Band gaps of crystals of space group Cmc2_1

For 7 crystals of space group Cmc2_1, band gaps were calculated with r2SCAN using VASP 6.6.1. The results are tabulated below. The calculations use structures relaxed with LDA. The mean atomic mass is not a calculated result but follows from the formula.

```
crystal,mean atomic mass (u),band gap (eV)
MnSe,67.0,1.982
Na2GeO3,27.8,3.877
Si2N2O,20.0,5.695
Ge2N2O,37.9,3.365
Na2SiO3,20.3,4.827
LiSi2N3,17.5,5.752
MgTiSnO5,33.9,3.607
```

Sorting by band gap gives precisely the opposite order to sorting by mean atomic mass, with no exception. The band gap ranges from 1.982 eV for MnSe to 5.752 eV for LiSi2N3.